Results for crystals of space group C2: densities

The densities in this table rest on calculations with PET-OMat-S in UPET 0.3.1 and cover 10 crystals of space group C2. Unlike the other columns, the mean atomic mass follows directly from the formula, not from the calculations.

| crystal | mean atomic mass (u) | density (g/cm³) |
|---|---|---|
| Si2SnO6 | 30.10 | 3.358 |
| Al3Ga2P5 | 37.53 | 2.985 |
| GaAlAs2 | 61.64 | 4.322 |
| RuMo | 98.51 | 11.050 |
| Si4Ge | 36.99 | 2.928 |
| Ge2SnO6 | 40.00 | 4.249 |
| GaIn3Hg2Se8 | 103.37 | 5.739 |
| CsRbGa2S4 | 60.76 | 3.168 |
| Cd2Ge2AsP3 | 67.24 | 4.675 |
| V2MnAuO7 | 42.34 | 5.145 |

The density and the mean atomic mass mostly rise together: a higher density usually comes with a higher mean atomic mass. One exception involves Si2SnO6 and Al3Ga2P5. The density of Si2SnO6 (3.358 g/cm³) exceeds that of Al3Ga2P5 (2.985 g/cm³), while its mean atomic mass (30.10 u) is lower than that of Al3Ga2P5 (37.53 u). The lower density of Al3Ga2P5 compared with Si2SnO6 comes from the volume per atom, 20.88 Å³ against 14.88 Å³. This outweighs the heavier atoms of Al3Ga2P5.